In the table that follows, 15 crystals that contain silicon are listed together with their band gaps, as calculated with G0W0@LDA in ABINIT. The crystal structures had been relaxed beforehand with PBE. Unlike the other quantities, the mean atomic mass follows from the formula and is not a calculated result.

```
crystal    structure  band gap (eV)  mean atomic mass (u)
TiSiC2         P-4m2          0.976                 24.99
SiSnC2         P-4m2          1.876                 42.70
GeSiC2         P-4m2          2.364                 31.18
SiC2            P3m1          2.205                 17.37
SiPbC2         P-4m2          1.500                 64.83
SiGe           P-6m2          0.704                 50.36
Si5Ge           P3m1          1.034                 35.51
SrGaSiH         P3m1          0.940                 46.61
SiGeO4          Cmmm          5.002                 27.45
SiGe     zinc blende          1.031                 50.36
TiSiO4         F-43m          7.113                 23.32
SiO2        P4_2/mnm          7.621                 20.03
SiGe2           P3m1          0.711                 57.78
SiC         wurtzite          3.223                 20.05
SnSiO4         F-43m          5.988                 35.13
```

The mean atomic mass and the band gap are broadly related in the opposite sense, a higher mean atomic mass usually going with a smaller band gap. Comparison of SiSnC2 with TiSiC2 shows a departure from this pattern. The mean atomic mass of SiSnC2 is higher (42.70 u compared with 24.99 u), whereas its band gap is larger (1.876 eV compared with 0.976 eV).

Of all entries, the band gap of SiO2 is the largest, with 7.621 eV. The band gap of SiGe (P-6m2) is the smallest, with 0.704 eV. Of the crystals listed, 4 contain oxygen. Their mean band gap is 6.431 eV, against 1.506 eV for the others.